# Table of maximum atomic spin moment and gap between filled and empty levels for point defects in crystals that contain oxygen

The maximum atomic spin moment and gap between filled and empty levels shown for these 6 point defects in crystals that contain oxygen come from LDA calculations run in ABINIT. Structural relaxation preceded these calculations and used r2SCAN.

```
crystal,crystal structure,defect,max. spin moment of an atom (μB),gap between filled and empty levels (eV)
HfGe3O8,Cmmm,12.5% N,0.75,0.714
MoPO5,P4/n,10% N,0.61,0.192
Si2GeSnO8,Pm,12.5% N,0.69,0.109
KAlSiO4,P6_3,12.5% N,0.65,0.000
ScTaO4,Pc,12.5% N,0.55,0.000
ZrHfO4,Pc,12.5% N,0.58,0.000
```

Where the maximum atomic spin moment is larger, the gap between filled and empty levels is usually larger as well. Compared with MoPO5 with 10% N, Si2GeSnO8 with 12.5% N has the larger maximum atomic spin moment (0.69 μB against 0.61 μB) and still the smaller gap between filled and empty levels (0.109 eV against 0.192 eV). HfGe3O8 with 12.5% N has the largest maximum atomic spin moment in the table (0.75 μB). The smallest belongs to ScTaO4 with 12.5% N (0.55 μB).